Calculated net spin moment per atom and work function for films with (100) faces

All 10 films with (100) faces in the table were run with PBEsol in VASP, and the columns give net spin moment per atom and work function.

```
crystal         crystal structure                   film  net moment per atom (μB)  work function (eV)
CrO2(100)                P4_2/mnm                 11.0 Å                      0.67               6.034
Co2C(100)                    Pnnm                  4.3 Å                      0.47               4.862
CoCu(100)                  P4/nmm                  7.1 Å                      0.83               4.795
V2Mo3Si10(100)                  –  8 Å, V at the surface                      0.19               4.698
FeCo2Ni2(100)                C2/m                  3.5 Å                      1.57               4.678
TaMnGe4(100)                 C2/m                 12.4 Å                      0.27               4.582
Mn2SiGe(100)                 P2_1                  4.6 Å                      1.14               4.476
FeNi(100)                    Pmmn                  6.3 Å                      1.72               4.307
CeFeSi(100)                P4/nmm                  6.0 Å                      0.00               3.241
CsMnP(100)                 P4/nmm                  7.6 Å                      0.73               2.419
```

For CsMnP(100) the work function is 2.419 eV, the smallest in the set, whereas CrO2(100) reaches 6.034 eV, the largest. For these crystals, knowing the work function tells you little about the net spin moment per atom. Similar work function doesn't guarantee similar net spin moment per atom. For V2Mo3Si10(100) and FeCo2Ni2(100), the work function is 4.698 eV and 4.678 eV, while the net spin moment per atom is 0.19 μB and 1.57 μB. Averaged over the 3 crystals that contain manganese, the work function is 3.826 eV, compared with 4.659 eV for the rest.